**Computed density and mean nearest-neighbour distance across crystals of two elements**

Collected here are the density and mean nearest-neighbour distance of 12 crystals of two elements, as obtained from vdW-DF2 calculations in SIESTA 5.4.2. The mean atomic mass in the table is not a result of the calculations but follows from the formula.

| crystal | mean atomic mass (u) | density (g/cm³) | mean nearest-neighbour distance (Å) |
|---|---|---|---|
| CS2 (rutile) | 25 | 1.486 | 1.6037 |
| FeO2 (Fd-3m) | 29 | 4.360 | 1.9310 |
| MgO (zinc blende) | 20 | 2.636 | 2.0202 |
| YF3 (ReO3 type) | 36 | 2.804 | 2.2106 |
| AlP (wurtzite) | 29 | 2.172 | 2.4293 |
| YN (rock salt) | 51 | 5.490 | 2.4968 |
| K2O (antifluorite) | 31 | 2.258 | 2.8226 |
| Li3Cd (Fm-3m) | 33 | 3.068 | 2.8611 |
| KCl (rock salt) | 37 | 1.957 | 3.1623 |
| K2S (antifluorite) | 37 | 1.774 | 3.2245 |
| RbCl (rock salt) | 60 | 2.772 | 3.3086 |
| CsCl (rock salt) | 84 | 3.349 | 3.4690 |

Where the mean nearest-neighbour distance is larger, the mean atomic mass is mostly higher too. K2O and YF3 run against this tendency: the mean nearest-neighbour distance of K2O is larger (2.8226 Å against 2.2106 Å), yet its mean atomic mass is lower (31 u against 36 u). Further, the mean atomic mass of Li3Cd (33 u) is lower than that of YN (51 u), even though Li3Cd has the larger mean nearest-neighbour distance of the two, with 2.8611 Å against 2.4968 Å. Each step of the series KCl 3.1623 Å, RbCl 3.3086 Å, CsCl 3.4690 Å, in which one element is exchanged for the next heavier member of its group, brings a rise in mean nearest-neighbour distance. Of all the entries, CsCl reaches the largest mean nearest-neighbour distance and CS2 the smallest mean nearest-neighbour distance, at 3.4690 Å and 1.6037 Å respectively.